For 9 crystals of three elements, the density, volume per atom, minimum optical phonon frequency and maximum zone-centre phonon frequency without LO shift were computed at the HSE06 level in VASP and are listed here.

| crystal | density (g/cm³) | volume per atom (Å³) | min. optical phonon at Γ (cm⁻¹) | max. phonon at Γ, no LO shift (cm⁻¹) |
|---|---|---|---|---|
| Mg3BN3 (P4/mmm) | 2.8 | 10.62 | 151.8 | 1796.70 |
| ScInS2 (R-3m) | 4.1 | 22.77 | 46.2 | 321.46 |
| B2AsP (P-4m2) | 4.2 | 12.51 | 262.9 | 786.15 |
| Mg4TeSe3 (Pm-3m) | 4.4 | 21.82 | 58.6 | 273.58 |
| MgInSb (half-Heusler) | 4.9 | 29.36 | 92.9 | 143.48 |
| ZnGeN2 (R-3m) | 7.3 | 9.46 | 98.5 | 681.67 |
| TiPdSn (half-Heusler) | 7.8 | 19.32 | 196.3 | 223.33 |
| MgAuSb (half-Heusler) | 8.4 | 22.52 | 119.0 | 191.88 |
| NbRuBi (half-Heusler) | 11.1 | 20.16 | 167.0 | 218.02 |

The maximum zone-centre phonon frequency without LO shift and the density mostly moved in opposite directions: where the maximum zone-centre phonon frequency without LO shift was higher, the density was usually lower. An exception to this was found in ZnGeN2 compared with Mg4TeSe3: 681.67 cm⁻¹ against 273.58 cm⁻¹ for the maximum zone-centre phonon frequency without LO shift, which is higher for ZnGeN2, but 7.3 g/cm³ against 4.4 g/cm³ for the density, which is higher for ZnGeN2. We saw the same kind of deviation for TiPdSn and MgInSb. Here TiPdSn showed the higher maximum zone-centre phonon frequency without LO shift (223.33 cm⁻¹, compared with 143.48 cm⁻¹ for MgInSb), but the density computed for TiPdSn, 7.8 g/cm³, was higher than the 4.9 g/cm³ computed for MgInSb. The highest density in the table was found for NbRuBi, at 11.1 g/cm³. The lowest density was that of Mg3BN3, at 2.8 g/cm³.